### Sheets that contain tellurium and their net spin moment per atom and work function

The table contains 7 sheets that contain tellurium. For each crystal it shows the net spin moment per atom and work function, calculated with LDA in GPAW 26.7.0. Before these calculations, the structures had been relaxed with rev-vdW-DF2, which is a different method.

| crystal | form | net moment per atom (μB) | work function (eV) |
|---|---|---|---|
| FeTe | 2 layers | 1.0 | 4.433 |
| CrTe2 | single layer | 0.8 | 5.282 |
| HfCrTe2S2 | 2 layers | 0.4 | 5.453 |
| VTeSe | 2 layers | 0.3 | 5.084 |
| VTe2 | parallel, Te over a hollow | 0.3 | 5.273 |
| HfVTe4 | 2 layers | 0.2 | 5.044 |
| HfVTe2S2 | 2 layers | 0.2 | 5.303 |

In this table, the work function and the net spin moment per atom show no clear relation. Among these crystals, the work function ranges from 4.433 eV for FeTe to 5.453 eV for HfCrTe2S2.